Point defects in crystals that contain nitrogen: maximum atomic spin moment and density of states near the Fermi level

Given below are maximum atomic spin moment and density of states near the Fermi level of 6 point defects in crystals that contain nitrogen, as calculated with LDA using SIESTA. Prior to these calculations, all structures had been relaxed with PBE.

```
crystal    crystal structure                                              defect  max. spin moment of an atom (μB)  DOS within 0.4 eV of the Fermi level (states/eV per atom)
ZrHfCrN3                P3m1                        Cr vacancy, cell of 23 atoms                             1.726                                                        0.3
Zr3VN4                 Pm-3m                          Pb-doped, cell of 32 atoms                             1.637                                                        0.4
ScV4N5                P4/mmm           N vacancy (3-fold site), cell of 29 atoms                             0.003                                                        0.7
Ta2NbVN4                  Cm          Ta vacancy (site 1 of 2), cell of 23 atoms                             0.684                                                        0.3
Zr2HfCrN4                R3m                          Mo-doped, cell of 32 atoms                             2.152                                                        0.3
ZrTiVN3                 P3m1  N vacancy (next to 3 Ti and 3 V), cell of 23 atoms                             0.087                                                        0.5
```

Where the density of states near the Fermi level is higher, the maximum atomic spin moment is usually smaller. Against this trend, the maximum atomic spin moment of Pb-doped Zr3VN4 (1.637 μB) is larger than that of the Ta vacancy in Ta2NbVN4 (0.684 μB), even though the density of states near the Fermi level of Pb-doped Zr3VN4 (0.4 states/eV per atom) is higher than that of the Ta vacancy in Ta2NbVN4 (0.3 states/eV per atom). Mo-doped Zr2HfCrN4 has the largest maximum atomic spin moment in the table, at 2.152 μB. The N vacancy in ScV4N5 has the smallest, at 0.003 μB.